## Table of band gaps for crystals of space group P4/nmm

The band gaps in this table belong to 6 crystals of space group P4/nmm and result from calculations with HSE06@PBE in GPAW. All calculations use geometries relaxed beforehand with PBEsol. The mean atomic mass is not a result of the calculations. It follows directly from the formula.

```
crystal  band gap (eV)  mean atomic mass (u)
SrCdBiF            1.1                   107
RbTlO              1.1                   102
SrCdSbF            1.4                    85
SrCdAsF            1.7                    73
KMgAs              2.0                    46
BaBrF              6.0                    79
```

Take the series SrCdAsF 1.7 eV, SrCdSbF 1.4 eV, SrCdBiF 1.1 eV: one element moves down its group, and the band gap goes down at every step. In general, a larger band gap goes with a lower mean atomic mass in this table. Compare BaBrF and SrCdAsF: the band gap is 6.0 eV for BaBrF and 1.7 eV for SrCdAsF, while the mean atomic mass is 79 u and 73 u. So BaBrF has the larger band gap but a higher mean atomic mass. Averaged over the 3 crystals that contain cadmium, the band gap comes to 1.4 eV. The other crystals give a mean of 3.0 eV.